We report the longitudinal speed of sound, shear modulus and heat capacity at 300 K of 13 crystals that contain lead, calculated at the PBEsol level with VASP.

```json
[
  {"crystal": "PbTiO3", "structure": "P4mm", "longitudinal speed of sound (km/s)": 4.24, "shear modulus (GPa)": 47, "isobaric heat capacity at 300 K (J/(K·mol of atoms))": 20.4},
  {"crystal": "Mg8Si3Pb", "structure": "Pm-3m", "longitudinal speed of sound (km/s)": 5.83, "shear modulus (GPa)": 38, "isobaric heat capacity at 300 K (J/(K·mol of atoms))": 23.3},
  {"crystal": "Cd3PbF8", "structure": "Pm-3m", "longitudinal speed of sound (km/s)": 4.44, "shear modulus (GPa)": 27, "isobaric heat capacity at 300 K (J/(K·mol of atoms))": 23.7},
  {"crystal": "HfPdPb", "structure": "half-Heusler", "longitudinal speed of sound (km/s)": 3.95, "shear modulus (GPa)": 53, "isobaric heat capacity at 300 K (J/(K·mol of atoms))": 24.4},
  {"crystal": "SrPb3F8", "structure": "Pm-3m", "longitudinal speed of sound (km/s)": 3.96, "shear modulus (GPa)": 26, "isobaric heat capacity at 300 K (J/(K·mol of atoms))": 24.5},
  {"crystal": "Ni3Pb", "structure": "Cu3Au type", "longitudinal speed of sound (km/s)": 4.69, "shear modulus (GPa)": 72, "isobaric heat capacity at 300 K (J/(K·mol of atoms))": 24.8},
  {"crystal": "MgPb2SeS2", "structure": "P-3m1", "longitudinal speed of sound (km/s)": 3.91, "shear modulus (GPa)": 31, "isobaric heat capacity at 300 K (J/(K·mol of atoms))": 24.8},
  {"crystal": "La3PbTe4", "structure": "Pm-3m", "longitudinal speed of sound (km/s)": 3.46, "shear modulus (GPa)": 22, "isobaric heat capacity at 300 K (J/(K·mol of atoms))": 25.4},
  {"crystal": "PbBrF", "structure": "P4/nmm", "longitudinal speed of sound (km/s)": 3.06, "shear modulus (GPa)": 19, "isobaric heat capacity at 300 K (J/(K·mol of atoms))": 25.5},
  {"crystal": "SrPb", "structure": "Cmcm", "longitudinal speed of sound (km/s)": 2.83, "shear modulus (GPa)": 18, "isobaric heat capacity at 300 K (J/(K·mol of atoms))": 25.5},
  {"crystal": "YZnPb", "structure": "half-Heusler", "longitudinal speed of sound (km/s)": 3.12, "shear modulus (GPa)": 16, "isobaric heat capacity at 300 K (J/(K·mol of atoms))": 25.6},
  {"crystal": "SrPb3Te4", "structure": "Pm-3m", "longitudinal speed of sound (km/s)": 3.14, "shear modulus (GPa)": 23, "isobaric heat capacity at 300 K (J/(K·mol of atoms))": 25.8},
  {"crystal": "SnPb", "structure": "P4/mmm", "longitudinal speed of sound (km/s)": 2.65, "shear modulus (GPa)": 11, "isobaric heat capacity at 300 K (J/(K·mol of atoms))": 26.5}
]
```

As a general tendency, the longitudinal speed of sound is lower in crystals whose heat capacity at 300 K is higher. The trend does not hold for Ni3Pb and HfPdPb. Although Ni3Pb has the higher heat capacity at 300 K (24.8 J/(K·mol of atoms) versus 24.4 J/(K·mol of atoms)), its longitudinal speed of sound of 4.69 km/s is higher than the 3.95 km/s of HfPdPb. Likewise, SrPb3Te4 combines a higher heat capacity at 300 K than SrPb (25.8 J/(K·mol of atoms) compared with 25.5 J/(K·mol of atoms)) with a longitudinal speed of sound that is higher (3.14 km/s compared with 2.83 km/s). The heat capacity at 300 K ranges from 20.4 J/(K·mol of atoms) for PbTiO3 to 26.5 J/(K·mol of atoms) for SnPb.